Defect formation energy and gap between filled and empty levels of point defects in crystals that contain bromine

The entries in the table are the defect formation energy and gap between filled and empty levels of 11 point defects in crystals that contain bromine, computed with PBEsol in VASP.

```
crystal	crystal structure	defect	defect formation energy (eV)	gap between filled and empty levels (eV)
La2I3Br3	P-6	O interstitial, cell of 25 atoms	-0.9	1.839
Li6BrClO2	P4/mmm	Cl-on-Br antisite, cell of 40 atoms	-0.4	4.481
Cs2Ge2Br3Cl3	Cm	Br-on-Cl antisite (1-fold site), cell of 30 atoms	0.3	0.697
Cs2IBr	I4/mmm	I-on-Br antisite, −0.8% biaxial strain in the (001) plane, cell of 32 atoms	0.4	4.039
NaAgBrCl	R3m	Br-on-Ag antisite, cell of 28 atoms	0.9	1.397
NaAg2IBr2	P3m1	Ag interstitial, cell of 25 atoms	1.7	0.000
MoTe4Br	–	Te vacancy (site 1 of 4), sheet, cell of 35 atoms	1.9	0.684
CdSbS2Br	C2/m	Br vacancy, cell of 29 atoms	2.6	0.000
LiBr	I4/mmm	Br vacancy, +2% biaxial strain in the (001) plane, cell of 31 atoms	4.2	0.549
Na2ZnBr4	Pnma	Na vacancy (site 2 of 2), cell of 27 atoms	4.4	0.000
BaBrF	P4/nmm	Ba vacancy, cell of 23 atoms	10.1	0.000
```

If the crystals are compared in pairs, the one with the larger gap between filled and empty levels mostly has the lower defect formation energy. An exception is found in the Br vacancy in LiBr and the Ag interstitial in NaAg2IBr2, where the crystal with the larger gap between filled and empty levels, the Br vacancy in LiBr (0.549 eV against 0.000 eV), has the higher defect formation energy, 4.2 eV against 1.7 eV. The defect energies refer to atoms exchanged with the pure elements, and the defects themselves are neutral.